**Calculated minimum direct gap, density and volume per atom of crystals of space group Imma**

Listed here are 6 crystals of space group Imma with their minimum direct gap, density and volume per atom, calculated at the PBEsol level using GPAW.

| crystal | minimum direct gap (eV) | density (g/cm³) | volume per atom (Å³) |
|---|---|---|---|
| Mg2ZrO4 | 3.927 | 4.10 | 11.8 |
| Mg2SnO4 | 2.723 | 4.73 | 11.6 |
| MgTiO3 | 1.926 | 3.94 | 10.1 |
| YAlSe3 | 0.583 | 5.11 | 22.9 |
| SnSeS | 0.268 | 5.15 | 24.7 |
| SiGe4 | 0.237 | 4.74 | 22.3 |

The minimum direct gap is largest for Mg2ZrO4 and smallest for SiGe4, with values of 3.927 eV and 0.237 eV. Crystals with a larger minimum direct gap mostly have a lower density. The tendency does not hold for Mg2ZrO4 and MgTiO3. The minimum direct gap is 3.927 eV for Mg2ZrO4 and 1.926 eV for MgTiO3, so it is larger for Mg2ZrO4, whereas the density of Mg2ZrO4 (4.10 g/cm³) is higher than that of MgTiO3 (3.94 g/cm³). Averaged over the 3 crystals that contain oxygen, the minimum direct gap is 2.859 eV. For the rest of the table, the mean is 0.363 eV.